Computed Debye temperature and minimum optical phonon frequency across crystals that contain nickel

Using UPET 0.3.1 with PET-OMat-S, we calculated the Debye temperature and minimum optical phonon frequency of 8 crystals that contain nickel. The results are tabulated here.

| crystal | elastic Debye temperature (K) | min. optical phonon at Γ (cm⁻¹) |
|---|---|---|
| CoNiPd2 (P3m1) | 341 | 66.65 |
| Mn6Ni2CN (P4/mmm) | 376 | 99.60 |
| Ni6PdPt (P4/mmm) | 398 | 107.36 |
| NiCuRu2 (R-3m) | 446 | 84.74 |
| Al6NiCu2Ru3 (Cmmm) | 512 | 66.80 |
| Al2NiAgRu (I4mm) | 413 | 98.86 |
| MnNi2Cu2 (I4/mmm) | 390 | 121.64 |
| CoNi2Cu (P4mm) | 445 | 138.30 |

No clear relation between Debye temperature and minimum optical phonon frequency is apparent in this table.